### Films that contain aluminium, calculated mean nearest-neighbour distance and surface energy

We calculated mean nearest-neighbour distance and surface energy for 10 films that contain aluminium with SevenNet-l3i5. SevenNet was used for all runs. The results are listed below.

| crystal | crystal structure | film | mean nearest-neighbour distance (Å) | surface energy (J/m²) |
|---|---|---|---|---|
| AlBN2(11-20) | P3m1 | 8.6 Å | 1.605 | 0.7 |
| Al2GaInN4(11-20) | P3m1 | 4.9 Å | 1.889 | 1.6 |
| Al2Ga3AsP4(11-20) | R3m | 3.9 Å | 2.329 | 0.6 |
| Al2GaAs2P(11-20) | P3m1 | 7.9 Å | 2.404 | 0.7 |
| Al3CoNiPt(010) | Amm2 | 4.1 Å | 2.436 | 1.3 |
| Al3NiRu(100) | I4mm | 7.6 Å | 2.451 | 2.1 |
| Al2In3As3P2(010) | Cm | 8.3 Å | 2.464 | 0.6 |
| Al2CuIr(110) | Cmme | 10.8 Å | 2.516 | 1.3 |
| AlIn2SbAs2(100) | Imm2 | 8.7 Å | 2.618 | 0.4 |
| Al2CuAg2(010) | Immm | 5.9 Å | 2.629 | 1.1 |

Al3NiRu(100) has the highest surface energy in the table, at 2.1 J/m². AlIn2SbAs2(100) has the lowest, at 0.4 J/m². The mean nearest-neighbour distance does not follow the surface energy in any clear way in these data. Mean surface energy: 0.6 J/m² for the 4 crystals that contain arsenic, 1.4 J/m² for the rest.